Each row holds one of 11 point defects in crystals that contain aluminium, with its maximum shift of a host atom, defect formation energy and outward shift of the neighbours as calculated by PET-OMat-S in UPET 0.3.1.

| crystal | crystal structure | defect | max. shift of a host atom (Å) | defect formation energy (eV) | mean outward shift of neighbours (Å) |
|---|---|---|---|---|---|
| Al2Ga3Sb5 | Cm | Sb vacancy (site 4 of 5), cell of 29 atoms | 0.671 | 2.841 | −0.27 |
| AlInAsP | R3m | In vacancy, cell of 27 atoms | 0.567 | 2.552 | −0.42 |
| AlGa2Sb2P | P3m1 | Sb vacancy (next to 4 Ga), cell of 23 atoms | 0.462 | 2.372 | −0.24 |
| Al5GaAs6 | Pmm2 | As vacancy (site 1 of 4), cell of 23 atoms | 0.299 | 3.692 | −0.19 |
| AlGaIn3Sb5 | R3m | Ga-on-Sb antisite (site 4 of 5), cell of 40 atoms | 0.195 | 1.135 | −0.17 |
| AlRu | R-3m | Al vacancy, −1.5% biaxial strain in the (111) plane, cell of 31 atoms | 0.141 | 2.509 | −0.10 |
| AlGa2In2As5 | R3m | As-on-Ga antisite (site 2 of 2), cell of 40 atoms | 0.112 | 1.589 | 0.09 |
| Al6Ag | C2/m | Al vacancy (next to 3 Ag and 9 Al), cell of 27 atoms | 0.088 | 0.308 | −0.05 |
| ScAl3N4 | Pm-3m | Al-on-Sc antisite, cell of 32 atoms | 0.084 | −0.044 | −0.08 |
| Zr5Al2C3 | R-3m | C vacancy (site 2 of 2), cell of 29 atoms | 0.070 | 2.843 | 0.07 |
| Al2Ga2As3P | Cm | Ga-on-As antisite (site 3 of 3), cell of 32 atoms | 0.066 | 2.722 | 0.04 |

In most cases, a crystal whose maximum shift of a host atom is larger has a smaller outward shift of the neighbours. The As-on-Ga antisite in AlGa2In2As5 and the Al-on-Sc antisite in ScAl3N4 run against this tendency: the As-on-Ga antisite in AlGa2In2As5 has the larger maximum shift of a host atom (0.112 Å against 0.084 Å), yet its outward shift of the neighbours is larger (0.09 Å against −0.08 Å). The mean outward shift of the neighbours is −0.23 Å among the 3 crystals that contain antimony and −0.08 Å among the others. The table's largest outward shift of the neighbours belongs to the As-on-Ga antisite in AlGa2In2As5 (0.09 Å), its smallest to the In vacancy in AlInAsP (−0.42 Å).

The data set treats every defect as neutral and takes the pure elements as the source and sink of exchanged atoms.